Formation energies of crystals of space group P2/m that contain boron

The table below collects the formation energies for 10 crystals of space group P2/m that contain boron, computed with PBE in GPAW 26.7.0. One column doesn't come from the calculations at all. The mean atomic mass follows directly from each formula.

```
crystal,mean atomic mass (u),formation energy (eV/atom)
VMnB8,19.24,-0.30
MnCrB8,19.34,-0.29
Li3CuB4C4,14.64,-0.25
CrFeB8,19.43,-0.24
MnFeB8,19.73,-0.22
MnMoB8,23.74,-0.20
Li3AgB4C4,18.33,-0.19
MnWB8,32.53,-0.18
MnCoB8,20.04,-0.16
Li3HgB4C4,26.06,-0.12
```

- There's a trend here: go to a higher formation energy and the mean atomic mass tends to be higher too.
- Take Li3AgB4C4 and CrFeB8, though. The formation energy of Li3AgB4C4 is higher, -0.19 eV/atom to -0.24 eV/atom, but its mean atomic mass, at 18.33 u, is lower than the 19.43 u of CrFeB8.
- A further pair goes against the trend. Comparing Li3CuB4C4 with VMnB8, the formation energy is -0.25 eV/atom against -0.30 eV/atom, so Li3CuB4C4 has the higher formation energy, while its mean atomic mass comes out lower: 14.64 u against 19.24 u.
- For MnCrB8 -0.29 eV/atom, MnMoB8 -0.20 eV/atom, MnWB8 -0.18 eV/atom, where one element steps down a group, the formation energy increases from each crystal to the next.
- If we look down the formation energy column, Li3HgB4C4 has the highest formation energy, -0.12 eV/atom, while VMnB8 has the lowest formation energy, -0.30 eV/atom.

These are calculations, so they do not show whether every crystal here can be made. A few exist only on paper.